### Work function and mean nearest-neighbour distance for a set of films that contain silicon

PBE calculations in VASP gave the work function and mean nearest-neighbour distance listed here for 16 films that contain silicon.

| crystal | crystal structure | film | work function (eV) | mean nearest-neighbour distance (Å) |
|---|---|---|---|---|
| CoNi2Si6(100) | I4/mmm | 7.6 Å | 4.879 | 2.324 |
| W2MoSi6(001) | C222 | 13.2 Å | 4.271 | 2.507 |
| HfIrSi2(100) | Pmn2_1 | 6.1 Å | 4.397 | 2.512 |
| NiIrSi2(010) | Pmn2_1 | 10.5 Å | 4.908 | 2.344 |
| La2Co2SiPb(100) | – | 8 Å, Pb at the surface | 3.135 | 2.528 |
| ZrTiNi2Si4(100) | – | 8 Å, Zr at the surface | 3.935 | 2.412 |
| SiC(11-20) | P3m1 | 7.7 Å | 4.869 | 1.734 |
| PdSi(001) | Pnma | 15.4 Å | 4.636 | 2.447 |
| Co2NiSi6(100) | I4/mmm | 5.7 Å | 4.862 | 2.305 |
| Ni2SiGe(100) | Pmn2_1 | 8.5 Å | 4.642 | 2.295 |
| Ti2PdPtSi2(100) | Pmn2_1 | 5.7 Å | 4.471 | 2.471 |
| NiSi2(111) | fluorite | 9.4 Å | 4.527 | 2.330 |
| SrAg2Si2(100) | I4/mmm | 4.4 Å | 3.613 | 2.587 |
| TiTaSi2(100) | Immm | 8.9 Å | 4.039 | 2.565 |
| HfPdSi(010) | Pnma | 7.8 Å | 4.406 | 2.535 |
| WMoSi4(100) | Cmmm | 4.6 Å | 4.281 | 2.533 |

The work function is largest for NiIrSi2(010), at 4.908 eV, and smallest for La2Co2SiPb(100), at 3.135 eV. Where the work function is larger, the mean nearest-neighbour distance tends to be smaller. The trend fails for HfPdSi(010) against ZrTiNi2Si4(100). With the larger work function (4.406 eV against 3.935 eV), HfPdSi(010) has the larger mean nearest-neighbour distance (2.535 Å against 2.412 Å). With work function 4.869 eV for SiC(11-20) and 4.862 eV for Co2NiSi6(100), the two are close, yet their mean nearest-neighbour distances differ clearly: 1.734 Å against 2.305 Å.